We calculated mean nearest-neighbour distance, density and formation energy for 9 crystals of space group Pmn2_1. The method was SevenNet-l3i5, and the program was SevenNet. The mean atomic mass column is derived from the formula alone.

```
crystal	mean nearest-neighbour distance (Å)	mean atomic mass (u)	density (g/cm³)	formation energy (eV/atom)
HfTiSi2	2.532	71	7.29	-0.794
PdPtGe2	2.508	112	11.03	-0.484
GaAlAs2	2.481	62	4.31	-0.427
TaBiO4	2.055	76	8.63	-2.047
TaSbO4	1.997	61	7.01	-2.030
FeCoB2	1.966	34	7.17	-0.410
TaAsO4	1.907	53	6.56	-1.955
HgSO4	1.625	49	6.00	-1.006
CdSO4	1.621	35	4.40	-1.361
```

The largest mean nearest-neighbour distance belongs to HfTiSi2. The smallest belongs to CdSO4. Crystals with a larger mean nearest-neighbour distance mostly have a higher mean atomic mass as well.

One exception involves FeCoB2 and HgSO4. Of the two, FeCoB2 has the larger mean nearest-neighbour distance, 1.966 Å to 1.625 Å. Its mean atomic mass, at 34 u, is lower than the 49 u of HgSO4. The mean nearest-neighbour distance hardly separates HfTiSi2 (2.532 Å) from PdPtGe2 (2.508 Å). The mean atomic mass does, at 71 u and 112 u. In the series TaAsO4 1.907 Å, TaSbO4 1.997 Å, TaBiO4 2.055 Å, one element moves down a group. The mean nearest-neighbour distance rises at each step.